# Crystals that contain phosphorus: volume per atom and density

We calculated the volume per atom and density of 10 crystals that contain phosphorus with PBE, using VASP. The results are collected in the table. The mean atomic mass was not a result of the calculations. It follows from the formula. As a rule, PBE volumes are slightly larger than measured ones, and the densities correspondingly slightly too low.

```
crystal          volume per atom (Å³)  density (g/cm³)  mean atomic mass (u)
Si5P13 (P1)                     19.31             2.60                  30.2
IrB3P4 (P-43m)                  13.46             5.38                  43.6
Si4PI (P-6m2)                   19.24             3.89                  45.0
CsP4 (P4/mmm)                   22.75             3.75                  51.4
Cd2P3 (R-3c)                    21.67             4.87                  63.5
In3PN2 (Cmmm)                   18.79             5.94                  67.2
GaIn5P6 (P-3m1)                 20.53             5.59                  69.1
YTaP2 (P-3m1)                   19.47             7.08                  83.0
BiP (P3m1)                      25.63             7.77                 120.0
In4Bi3P (I-42m)                 36.22             6.40                 139.6
```

The density was highest for BiP (7.77 g/cm³) and lowest for Si5P13 (2.60 g/cm³). In most cases, the crystals with the higher density also showed the higher mean atomic mass. IrB3P4 and CsP4 went against the tendency. The density was higher for IrB3P4 (5.38 g/cm³) than for CsP4 (3.75 g/cm³), while the mean atomic mass of IrB3P4 (43.6 u) was lower than that of CsP4 (51.4 u). More room per atom (22.75 Å³ for CsP4, 13.46 Å³ for IrB3P4) explained why CsP4 was less dense than IrB3P4 even with heavier atoms.